**Crystals of space group P-6: shear modulus and transverse speed of sound**

We use MACE to calculate, with MACE-MPA-0, the shear modulus and transverse speed of sound of 10 crystals of space group P-6. The table collects the results.

```
crystal      shear modulus (GPa)  transverse speed of sound (km/s)
Ge3Sn3N8                      47                              2.93
Hf3Rh3Si2Ge                   83                              2.73
Pd3Ru3Si2Ge                   62                              2.52
Y3Al3NiPd2                    33                              2.41
TiTaWN3                       65                              2.35
Co6SiGeSn                     45                              2.32
Pd4SiGe                       50                              2.26
Pd6SiGeSn                     38                              1.96
La2Br3Cl3                     16                              1.89
Ni6As2P                       23                              1.69
```

- Where the shear modulus is higher, the transverse speed of sound tends to be higher too.
- Compare TiTaWN3 and Ge3Sn3N8. The shear modulus of TiTaWN3 is higher, 65 GPa against 47 GPa, but its transverse speed of sound is lower: 2.35 km/s against 2.93 km/s.
- Of all entries, Hf3Rh3Si2Ge shows the highest shear modulus (83 GPa), while La2Br3Cl3 shows the lowest shear modulus (16 GPa).

These calculations do not show which of the crystals can actually be made, and some are known only on paper.